Calculated Poisson's ratio, transverse speed of sound and minimum optical phonon frequency of crystals of space group C2/c

For 16 crystals of space group C2/c, we calculated Poisson's ratio, transverse speed of sound and minimum optical phonon frequency with SevenNet-0 in SevenNet. The results are in the table.

| crystal | Poisson's ratio | transverse speed of sound (km/s) | min. optical phonon at Γ (cm⁻¹) |
|---|---|---|---|
| MgTiO3 | 0.30 | 3.83 | 118.86 |
| Li6Hf2Se7 | 0.27 | 2.03 | 38.66 |
| SrZnSi2O6 | 0.28 | 3.49 | 65.60 |
| ZnCdSi2O6 | 0.29 | 2.94 | 61.37 |
| Li6Hf2S7 | 0.27 | 2.57 | 47.18 |
| Sr2TeO5 | 0.28 | 2.94 | 54.05 |
| CuSi2SnO6 | 0.28 | 2.93 | 41.29 |
| Ba2TeO5 | 0.33 | 2.25 | 35.62 |
| KMnS2 | 0.34 | 1.09 | 32.11 |
| CdSi2SnO6 | 0.31 | 2.78 | 56.88 |
| CeSnO4 | 0.31 | 3.01 | 103.03 |
| InAuO3 | 0.29 | 1.96 | 79.39 |
| Ca2TeO5 | 0.27 | 3.30 | 75.43 |
| LaNbSe4 | 0.37 | 1.55 | 41.68 |
| Fe4B3 | 0.34 | 3.64 | 77.62 |
| CsLuC2O6 | 0.34 | 1.75 | 18.42 |

Across the table, the transverse speed of sound ranges from 1.09 km/s for KMnS2 to 3.83 km/s for MgTiO3. Crystals with a higher transverse speed of sound mostly have a higher minimum optical phonon frequency as well. Not all crystals follow this. Sr2TeO5 has a higher transverse speed of sound than InAuO3, 2.94 km/s against 1.96 km/s. Its minimum optical phonon frequency, 54.05 cm⁻¹, is still lower than the 79.39 cm⁻¹ of InAuO3. The transverse speed of sound goes down with each step down the group. The values are Ca2TeO5 3.30 km/s, Sr2TeO5 2.94 km/s, Ba2TeO5 2.25 km/s.